# Computed degree of spin polarisation near the Fermi level, maximum atomic spin moment and density of states near the Fermi level for a set of crystals that contain lutetium

In this example, 7 crystals that contain lutetium are compared. Their degree of spin polarisation near the Fermi level, maximum atomic spin moment and density of states near the Fermi level were calculated with PBEsol, using FLEUR.

```
crystal      structure  degree of spin polarisation (%)  max. spin moment of an atom (μB)  DOS within 0.2 eV of the Fermi level (states/eV per atom)
DyLuFe4          F-43m                             71.6                             5.103                                                        3.0
LuMnRh2        Heusler                             45.4                             3.734                                                        0.5
LaLuFe4          F-43m                             37.2                             2.048                                                        1.0
LuMn2AlAs         I4mm                             14.9                             1.963                                                        0.6
LuYFe4           F-43m                             12.1                             1.691                                                        0.9
LuMnCoSi2        I-4m2                             56.4                             1.072                                                        0.9
LuCo2      cubic Laves                             53.7                             1.053                                                        1.2
```

For DyLuFe4, the maximum atomic spin moment is largest in the table, at 5.103 μB. For LuCo2, it is smallest, at 1.053 μB. The degree of spin polarisation near the Fermi level does not follow the maximum atomic spin moment in any clear way for the crystals listed here.